Table of mean nearest-neighbour distance and Fermi velocity for crystals of two elements

The following table covers 9 crystals of two elements. The mean nearest-neighbour distance and Fermi velocity given there were calculated in GPAW with LDA. I should add that the mean atomic mass comes from the formula, not from the calculations.

| crystal | structure | mean nearest-neighbour distance (Å) | mean atomic mass (u) | mean Fermi velocity (×10⁵ m/s) |
|---|---|---|---|---|
| MnSi2 | I4/mmm | 2.40 | 37 | 3.8 |
| CuW | Cmme | 2.50 | 124 | 5.7 |
| TiNi3 | Cu3Au type | 2.49 | 56 | 2.0 |
| ZrC | R-3m | 1.79 | 52 | 2.0 |
| GaNi3 | Fm-3m | 2.40 | 61 | 3.3 |
| InAg | Fd-3m | 2.93 | 111 | 10.7 |
| InSi | zinc blende | 2.57 | 71 | 7.3 |
| SrIn2 | P6/mmm | 3.05 | 106 | 7.8 |
| LiTl | CsCl type | 2.91 | 106 | 13.5 |

Of the crystals in the table, SrIn2 has the largest mean nearest-neighbour distance, at 3.05 Å, and ZrC has the smallest mean nearest-neighbour distance, at 1.79 Å. There is a general tendency for the mean nearest-neighbour distance to be larger where the Fermi velocity is higher. This does not hold for LiTl and SrIn2. The Fermi velocity of LiTl is higher, at 13.5 ×10⁵ m/s against 7.8 ×10⁵ m/s, but its mean nearest-neighbour distance is smaller, at 2.91 Å against 3.05 Å.